Point defects in crystals that contain oxygen: calculated distance to the site's neighbours, gap between filled and empty levels, maximum atomic spin moment and change in volume per atom

The table below lists distance to the site's neighbours, gap between filled and empty levels, maximum atomic spin moment and change in volume per atom for 10 point defects in crystals that contain oxygen. All values were calculated with HISS in the unnamed plane-wave code.

<table>
<tr><th>crystal</th><th>crystal structure</th><th>defect</th><th>mean distance to neighbours (Å)</th><th>gap between filled and empty levels (eV)</th><th>max. spin moment of an atom (μB)</th><th>change in volume (%)</th></tr>
<tr><td>HfO2</td><td>P4_2/nmc</td><td>25% Co</td><td>1.7900</td><td>3.0</td><td>3.344</td><td>-1.583</td></tr>
<tr><td>WO3</td><td>P6/mmm</td><td>11.1% Mn</td><td>1.8218</td><td>1.4</td><td>2.577</td><td>-0.921</td></tr>
<tr><td>Ta2O5</td><td>C2/c</td><td>12.5% Ir</td><td>1.9373</td><td>2.4</td><td>1.042</td><td>-0.896</td></tr>
<tr><td>Ga2O3</td><td>C2/m</td><td>8.33% Ni</td><td>1.9564</td><td>3.3</td><td>0.889</td><td>-0.657</td></tr>
<tr><td>MgWO4</td><td>P2/c</td><td>25% Cu</td><td>2.0911</td><td>4.3</td><td>0.842</td><td>0.041</td></tr>
<tr><td>In2Si2O7</td><td>C2/m</td><td>Ti-doped, cell of 44 atoms</td><td>2.0799</td><td>3.7</td><td>0.802</td><td>-0.955</td></tr>
<tr><td>In2O3</td><td>R-3c</td><td>3.57% Li</td><td>2.1719</td><td>1.1</td><td>0.615</td><td>-0.026</td></tr>
<tr><td>AlAgO2</td><td>Pna2_1</td><td>Zn-doped, cell of 32 atoms</td><td>1.9462</td><td>1.3</td><td>0.508</td><td>0.608</td></tr>
<tr><td>Li2O</td><td>Pnma</td><td>12.5% P</td><td>2.4559</td><td>1.3</td><td>0.466</td><td>24.177</td></tr>
<tr><td>AlWO4</td><td>C2/m</td><td>Br-doped, cell of 36 atoms</td><td>2.3548</td><td>1.5</td><td>0.229</td><td>6.020</td></tr>
</table>

Crystals with a larger distance to the site's neighbours tend to have a smaller maximum atomic spin moment. MgWO4 with 25% Cu and Zn-doped AlAgO2 go against this trend: MgWO4 with 25% Cu has the larger distance to the site's neighbours of the two (2.0911 Å against 1.9462 Å), yet its maximum atomic spin moment is larger (0.842 μB against 0.508 μB). Among these crystals, HfO2 with 25% Co has the largest maximum atomic spin moment (3.344 μB) and Br-doped AlWO4 the smallest (0.229 μB).